We report here the transverse speed of sound, density and elastic constant C12 of 9 crystals that contain palladium, as calculated at the rev-vdW-DF2 level in CP2K 2026.2.

```json
[
  {"crystal": "PdPb (NiAs type)", "transverse speed of sound (km/s)": 1.43, "density (g/cm³)": 11.2, "C12 (GPa)": 69.04},
  {"crystal": "Pd3Pb (Cu3Au type)", "transverse speed of sound (km/s)": 1.91, "density (g/cm³)": 12.6, "C12 (GPa)": 108.34},
  {"crystal": "TaPd3 (Cu3Au type)", "transverse speed of sound (km/s)": 2.05, "density (g/cm³)": 13.5, "C12 (GPa)": 179.98},
  {"crystal": "LaPd3 (Cu3Au type)", "transverse speed of sound (km/s)": 2.20, "density (g/cm³)": 10.1, "C12 (GPa)": 88.92},
  {"crystal": "Pd3Sn (Cu3Au type)", "transverse speed of sound (km/s)": 2.26, "density (g/cm³)": 10.9, "C12 (GPa)": 120.86},
  {"crystal": "LuPd3 (Cu3Au type)", "transverse speed of sound (km/s)": 2.32, "density (g/cm³)": 12.3, "C12 (GPa)": 121.27},
  {"crystal": "YPd3 (Cu3Au type)", "transverse speed of sound (km/s)": 2.46, "density (g/cm³)": 9.8, "C12 (GPa)": 108.99},
  {"crystal": "Sc2ZnPd (Heusler)", "transverse speed of sound (km/s)": 2.57, "density (g/cm³)": 6.0, "C12 (GPa)": 78.83},
  {"crystal": "ZrPd3 (Cu3Au type)", "transverse speed of sound (km/s)": 2.83, "density (g/cm³)": 10.6, "C12 (GPa)": 140.99}
]
```

Values of the transverse speed of sound range from 1.43 km/s for PdPb to 2.83 km/s for ZrPd3. Crystals with a higher density generally have a lower transverse speed of sound. This tendency is not without exceptions. TaPd3 has a higher density than PdPb (13.5 g/cm³ against 11.2 g/cm³), yet its transverse speed of sound is higher (2.05 km/s against 1.43 km/s).